# Survey of density of states near the Fermi level and Fermi velocity in crystals of space group P-6m2 that contain phosphorus

This table brings together the density of states near the Fermi level and Fermi velocity of 7 crystals of space group P-6m2 that contain phosphorus. The numbers come from calculations with r2SCAN in VASP 6.6.1. Before these calculations, all structures had been relaxed with PBEsol.

| crystal | DOS within 0.2 eV of the Fermi level (states/eV per atom) | mean Fermi velocity (×10⁵ m/s) |
|---|---|---|
| Mn2AsP | 0.508 | 4.06 |
| Co2BiP | 0.387 | 5.29 |
| Co2AsP | 0.546 | 5.21 |
| Co2SbP | 0.610 | 4.81 |
| InPS2 | 0.280 | 7.14 |
| Co2GeP | 0.542 | 5.46 |
| SnPF | 0.247 | 9.68 |

As a rule, though not without exceptions, a crystal with a higher Fermi velocity in this table has a lower density of states near the Fermi level. An exception to this trend shows up with Co2AsP and Mn2AsP. Although Co2AsP has the higher Fermi velocity of the two (5.21 ×10⁵ m/s against 4.06 ×10⁵ m/s), its density of states near the Fermi level is higher, at 0.546 states/eV per atom against 0.508 states/eV per atom.